# Crystals of space group P6_3/mmc and their densities

VASP 6.6.1 calculations with BLYP supplied the densities of the 12 crystals of space group P6_3/mmc tabulated below. Unlike the other columns, the mean atomic mass requires no calculation beyond the formula.

```
crystal  density (g/cm³)  mean atomic mass (u)
Re                  19.9                 186.2
La                   5.8                 138.9
Te                   5.9                 127.6
Rh                  11.5                 102.9
Nb                   7.9                  92.9
Y                    4.4                  88.9
Sr                   2.6                  87.6
Rb                   1.5                  85.5
RbNiCl3              3.0                  50.1
Ti                   4.4                  47.9
Al                   2.6                  27.0
Mg                   1.7                  24.3
```

A higher density goes, on the whole, with a higher mean atomic mass. Ti runs against this tendency: its density of 4.4 g/cm³ is higher than that of Sr (2.6 g/cm³), yet its mean atomic mass, 47.9 u, is lower than the 87.6 u of Sr. The lower density of Sr compared with Ti, despite its heavier atoms, comes from the volume per atom, which is 56.47 Å³ for Sr and 17.90 Å³ for Ti. Since density is the mean atomic mass divided by this volume, the volume difference decides the result.